Crystals of space group R3m that contain carbon: volume per atom and density

For 14 crystals of space group R3m that contain carbon, the volume per atom and density were calculated with PBEsol, using the unnamed code, and are listed in the table. The mean atomic mass is not a result of the calculations. It follows directly from the formula.

| crystal | volume per atom (Å³) | density (g/cm³) | mean atomic mass (u) |
|---|---|---|---|
| MoSi7C8 | 10.6 | 3.8 | 24.29 |
| TiSi8SnC10 | 11.1 | 3.8 | 25.57 |
| HfC | 15.4 | 10.3 | 95.25 |
| Hf2Nb2VC5 | 11.0 | 9.9 | 65.38 |
| TiVSiC | 12.0 | 4.8 | 34.73 |
| TiSi4C5 | 10.8 | 3.4 | 22.03 |
| HfTaSiC | 14.4 | 11.5 | 99.88 |
| Ge4PbC5 | 13.0 | 7.1 | 55.78 |
| Si3CO8 | 15.2 | 2.0 | 18.69 |
| Si4PbC5 | 11.7 | 5.4 | 37.96 |
| TiWCO | 10.3 | 10.4 | 64.93 |
| Si9C | 18.1 | 2.4 | 26.48 |
| AuCSN | 20.6 | 5.1 | 63.76 |
| Ge9C | 20.7 | 5.4 | 66.57 |

At 11.5 g/cm³, the density of HfTaSiC is the highest in the set. At the other end is Si3CO8, with 2.0 g/cm³. In most cases, a crystal whose mean atomic mass is higher also has a higher density. One exception is Si9C. Its mean atomic mass of 26.48 u is higher than the 24.29 u of MoSi7C8, but its density, 2.4 g/cm³, is lower than that of MoSi7C8, 3.8 g/cm³. Density is mean atomic mass divided by volume per atom. For Si9C, the volume per atom is 18.1 Å³ against 10.6 Å³ for MoSi7C8, and this difference is large enough to make Si9C less dense despite its heavier atoms.